What follows is a table of minimum direct gaps for 7 crystals of space group R-3m, computed with PBE in SIESTA. The crystal structures themselves had been relaxed beforehand with a different method, PBEsol. Only the mean atomic mass is not a calculated value here. It is taken from the formula of each crystal.

| crystal | minimum direct gap (eV) | mean atomic mass (u) |
|---|---|---|
| RbLuS2 | 3.0 | 81.1 |
| HfTi3O8 | 1.6 | 37.5 |
| TlBiS2 | 0.3 | 119.4 |
| Rb4PdPt | 0.9 | 107.2 |
| K4PdPt | 1.0 | 76.3 |
| InTlS2 | 1.2 | 95.8 |
| Cs4PdPt | 0.9 | 138.9 |

The minimum direct gap ranges from 0.3 eV for TlBiS2 up to 3.0 eV for RbLuS2. As a rough guide, the crystals whose minimum direct gap is larger are mostly the ones whose mean atomic mass is lower. An example that does not fit is RbLuS2, whose minimum direct gap of 3.0 eV is larger than the 1.6 eV of HfTi3O8, while its mean atomic mass, at 81.1 u, is higher than the 37.5 u of HfTi3O8.